Calculations with rMS-RPBEl in VASP 6.6.1 supplied the densities of states near the Fermi level of the 9 crystals that contain strontium shown in the table. The geometries used here come from an earlier relaxation with r2SCAN. The mean atomic mass is not a calculated result but follows directly from the chemical formula.

| crystal | structure | mean atomic mass (u) | DOS within 0.2 eV of the Fermi level (states/eV per atom) |
|---|---|---|---|
| Sr2HgPt | R3m | 142.7 | 0.58 |
| Sr2CdPt | R3m | 120.7 | 0.60 |
| Sr2AgPt | R3m | 119.5 | 0.64 |
| Sr2ZnPt | R3m | 108.9 | 0.56 |
| Sr2LiPt | R3m | 94.3 | 0.64 |
| SrZrPI | R3m | 84.2 | 0.36 |
| SrPdS2O | Cmcm | 54.8 | 0.41 |
| SrCuO2 | Cmcm | 45.8 | 0.17 |
| SrNiS2O | Cmcm | 45.3 | 0.45 |

Replacing one element by the heavier members of its group does not change the density of states near the Fermi level in a single direction: Sr2ZnPt 0.56 states/eV per atom, Sr2CdPt 0.60 states/eV per atom, Sr2HgPt 0.58 states/eV per atom. On the whole, the mean atomic mass increases with the density of states near the Fermi level, though the trend admits exceptions.

Take Sr2LiPt and Sr2HgPt. The density of states near the Fermi level of Sr2LiPt is higher, 0.64 states/eV per atom against 0.58 states/eV per atom, but its mean atomic mass, 94.3 u, is lower than that of Sr2HgPt, 142.7 u. Of the entries, 5 contain platinum. Their density of states near the Fermi level averages 0.60 states/eV per atom, against 0.35 states/eV per atom for the others. The results say nothing about whether all of these crystals can be produced, and some are purely hypothetical.